### Data brief: band gap and volume per atom of crystals of three elements

The table lists the band gap and volume per atom of 9 crystals of three elements, calculated with HSE06 in VASP 6.6.1. Unlike the other columns, the mean atomic mass came from the formula rather than from the calculations.

```
crystal	band gap (eV)	mean atomic mass (u)	volume per atom (Å³)
GaBN2 (P3m1)	4.91	27	8.54
TiGeO4 (I-4m2)	4.11	31	10.92
TiSnO4 (I-4m2)	4.00	38	12.54
CoSiGe (half-Heusler)	0.00	53	13.29
ZnCd5O6 (R32)	1.16	60	14.88
Sr6GeO8 (Fm-3m)	3.16	48	16.76
Ba6GeO8 (Fm-3m)	2.16	68	19.99
CuInS2 (I-42d)	1.33	61	21.49
HgCdTe2 (P4/mmm)	0.00	142	28.04
```

The mean atomic mass mostly fell as the band gap rose across the table. An exception appeared between Ba6GeO8 and CoSiGe. The band gap was 2.16 eV for Ba6GeO8 and 0.00 eV for CoSiGe, but the mean atomic mass was 68 u and 53 u, so the mean atomic mass of Ba6GeO8 was higher.